Calculated formation energy and mean nearest-neighbour distance of crystals of space group Cm

The table lists formation energy and mean nearest-neighbour distance for 7 crystals of space group Cm, calculated with PBE in VASP 6.6.1. The calculations do not produce the mean atomic mass. The formula determines it.

| crystal | mean atomic mass (u) | formation energy (eV/atom) | mean nearest-neighbour distance (Å) |
|---|---|---|---|
| Ge2Sb2Te5 | 114.1 | −0.07 | 2.852 |
| Al3In3Sb4AsP | 84.9 | −0.15 | 2.635 |
| Ti2SiGe3 | 57.0 | −0.14 | 2.490 |
| GaAlAs2 | 61.6 | −0.42 | 2.483 |
| Cu2AgTeS3Cl | 61.8 | −0.21 | 2.359 |
| In4BP5 | 62.5 | −0.09 | 2.344 |
| Mg2Zn3CdO6 | 37.8 | −1.76 | 2.008 |

Across the table, mean atomic masses and formation energies mostly rise together. Compare Cu2AgTeS3Cl with Ti2SiGe3: the mean atomic mass of Cu2AgTeS3Cl is higher at 61.8 u (against 57.0 u), but its formation energy of −0.21 eV/atom is lower than the −0.14 eV/atom of Ti2SiGe3.